This section treats 19 crystals of space group R3m that contain sulfur. The table gives their shear modulus, transverse speed of sound, formation energy and elastic constant C13, each computed with MACE-MPA-0 in MACE.

```
crystal     shear modulus (GPa)  transverse speed of sound (km/s)  formation energy (eV/atom)  C13 (GPa)
Mg2Zn2CdS5                   22                             2.550                     -1.0010       37.3
Sn4Te3S5                     16                             1.753                     -0.2562       14.6
Zn3Be2Se4S                   31                             2.606                     -0.7207       35.1
Zn5Te4S                      21                             1.995                     -0.5176       26.0
YTlSeS                       22                             1.915                     -1.4520       20.3
Mg4Te2SeS                    16                             2.200                     -1.0758       30.3
Zn4Te2SeS                    21                             2.030                     -0.5807       26.2
Cd4Te2SeS                    13                             1.575                     -0.5310       24.9
GdAgS2                        9                             1.294                     -1.1111       25.1
NaCu3SO                       5                             1.127                     -0.5462       43.1
Mn4Te2SeS                    15                             1.863                     -0.2750       23.3
Mg4HgSe2S3                   15                             2.075                     -1.1083       33.8
Mg2Hg2SeS3                   16                             1.822                     -0.7441       32.3
LaTlSeS                      18                             1.748                     -1.5048       22.8
Zn2Hg2SeS3                   20                             1.829                     -0.4415       34.9
CuGeAsS                      26                             2.314                     -0.2284       32.4
Ge4TeS3                       8                             1.389                     -0.1599       10.6
Hg7Se5S2                     13                             1.342                     -0.1885       26.9
Zn4HgSe2S3                   24                             2.127                     -0.6214       36.8
```

Zn3Be2Se4S shows the highest shear modulus in the table (31 GPa), while NaCu3SO shows the lowest (5 GPa). A higher shear modulus tends to go with a higher transverse speed of sound in this table. One exception concerns YTlSeS and Mg4Te2SeS: YTlSeS has the higher shear modulus, 22 GPa compared with 16 GPa, but its transverse speed of sound, 1.915 km/s, is lower than the 2.200 km/s of Mg4Te2SeS. For the 6 crystals that contain zinc, the shear modulus averages 23 GPa. The remaining crystals average 15 GPa.

Such calculations do not establish that all of these crystals can be made, and some of them have so far appeared only on paper.